Below are 10 crystals of three elements with their densities of states near the Fermi level. The values were calculated with TPSS, using VASP. Structure relaxation was done earlier, with PBEsol. The mean atomic mass is not an output of the calculations but is fixed by the formula.

| crystal | structure | DOS within 0.2 eV of the Fermi level (states/eV per atom) | mean atomic mass (u) |
|---|---|---|---|
| CoNi6Pt | Pmm2 | 1.4 | 75.77 |
| NiAuO2 | P-4m2 | 0.6 | 71.92 |
| ZrCoH2 | Cmmm | 0.5 | 38.04 |
| CuPdSn8 | C222 | 0.4 | 111.96 |
| Ti2SnO | Cmmm | 0.4 | 57.61 |
| TiIrO4 | Cmmm | 0.4 | 50.68 |
| Ti2GeO | Cmmm | 0.3 | 46.09 |
| Ti2SiO | Cmmm | 0.3 | 34.95 |
| Sr2Al5Ga3 | P2 | 0.2 | 51.93 |
| Hf4C3N | Cmmm | 0.2 | 95.50 |

Sorting by mean atomic mass does not sort the density of states near the Fermi level in any recognizable way.